**Computed mean nearest-neighbour distance and surface energy for films with (110) faces**

The table lists the mean nearest-neighbour distance and surface energy of 14 films with (110) faces. All values were calculated with PET-OMat-S in UPET 0.3.1.

```
crystal,crystal structure,film,mean nearest-neighbour distance (Å),surface energy (J/m²)
Ti2ZnSi(110),Pmmm,9.0 Å,2.66,1.6
CuCl(110),zinc blende,16.9 Å,2.25,-0.2
Mn2ZnNi(110),P4/mmm,6.2 Å,2.51,1.6
Al2CuAg(110),P4mm,5.9 Å,2.67,1.0
Si4C(110),C2/m,4.8 Å,2.04,0.9
AlGaAu(110),half-Heusler,8.6 Å,2.61,0.9
TiTa4Mo5(110),P4/mmm,9.0 Å,2.70,2.5
CoNi2Cu(110),P4mm,5.3 Å,2.45,2.3
LiZn(110),CsCl type,8.6 Å,2.66,0.6
Mg2Si(110),antifluorite,4.5 Å,2.67,0.7
FeCo(110),CsCl type,11.9 Å,2.43,2.3
TaNb3(110),Fm-3m,7.0 Å,2.79,2.1
TiMo(110),CsCl type,4.4 Å,2.55,2.0
AlCu(110),P4/mmm,8.2 Å,2.59,1.2
```

The surface energy shows no clear trend with the mean nearest-neighbour distance. Crystals that contain titanium (3 of them) have a mean surface energy of 2.0 J/m², compared with 1.2 J/m² for the others. The surface energy ranges from −0.2 J/m² for CuCl(110) to 2.5 J/m² for TiTa4Mo5(110).